Table of change in volume per atom, density of states near the Fermi level and distance to the site's neighbours, point defects in crystals that contain niobium

Listed: change in volume per atom, density of states near the Fermi level and distance to the site's neighbours of 9 point defects in crystals that contain niobium. All values were calculated with HSE06 in the unnamed plane-wave code.

```
crystal	crystal structure	defect	change in volume (%)	DOS within 0.4 eV of the Fermi level (states/eV per atom)	mean distance to neighbours (Å)
NbO	Pm-3m	16.7% W	-1.27	0.33	2.057
Nb3Sn	Pm-3n	Ga-doped, cell of 32 atoms	-0.95	0.93	2.863
Nb4O5	P4_2/nmc	5% N	-0.23	0.20	2.124
Nb3Au2	I4/mmm	Ag-doped, cell of 25 atoms	0.02	0.50	3.031
Nb5Si3	P6_3/mcm	5% Hf	0.67	0.54	2.683
Nb3Si	Pm-3n	Al-doped, cell of 32 atoms	0.68	0.88	2.896
NbS	WC type	5.56% Se	0.81	0.49	2.574
Nb2Al3Cu	P6_3/mmc	25% Pd	0.84	0.26	2.512
Ta4Nb4CN3	P3m1	Sb-doped, cell of 48 atoms	1.24	0.34	2.713
```

A higher density of states near the Fermi level tends to go with a larger distance to the site's neighbours, though not in every case. Against the tendency, the distance to the site's neighbours of Ga-doped Nb3Sn is smaller than that of Ag-doped Nb3Au2 (2.863 Å against 3.031 Å), although Ga-doped Nb3Sn has the higher density of states near the Fermi level (0.93 states/eV per atom against 0.50 states/eV per atom). Ga-doped Nb3Sn has the highest density of states near the Fermi level (0.93 states/eV per atom) and Nb4O5 with 5% N the lowest density of states near the Fermi level (0.20 states/eV per atom).